## Crystals of two elements: band gaps

Calculations with VASP at the B1WC level have now been completed for 12 crystals of two elements, and the table gives their band gaps. These results rest on structures relaxed earlier with HSE06+D3. The column of mean atomic masses follows from each formula and needs no calculation.

| crystal | structure | band gap (eV) | mean atomic mass (u) |
|---|---|---|---|
| CO2 | Pa-3 | 8.511 | 15 |
| CO2 | P4_2/mnm | 8.288 | 15 |
| CO2 | rutile | 8.285 | 15 |
| CO2 | Pbcn | 8.313 | 15 |
| SO2 | Aea2 | 4.413 | 21 |
| AsCl3 | R-3 | 5.088 | 45 |
| Se2C | P4_2/mnm | 3.429 | 57 |
| Se2C | Pnma | 3.376 | 57 |
| SnS2 | R-3m | 2.171 | 61 |
| SnO | Cmce | 2.195 | 67 |
| InSe | P6_3/mmc | 1.266 | 97 |
| HfSe2 | CdI2 type | 1.225 | 112 |

Among these crystals, CO2 (Pa-3) has the largest band gap (8.511 eV) and HfSe2 the smallest (1.225 eV). Crystals with a larger band gap mostly have a lower mean atomic mass, though not in every case.

Against this trend, AsCl3 has a larger band gap than SO2 (5.088 eV and 4.413 eV), but its mean atomic mass of 45 u is higher than the 21 u of SO2. For the rest of the table the mean band gap is 2.726 eV, whereas the 6 crystals that contain carbon average 6.700 eV.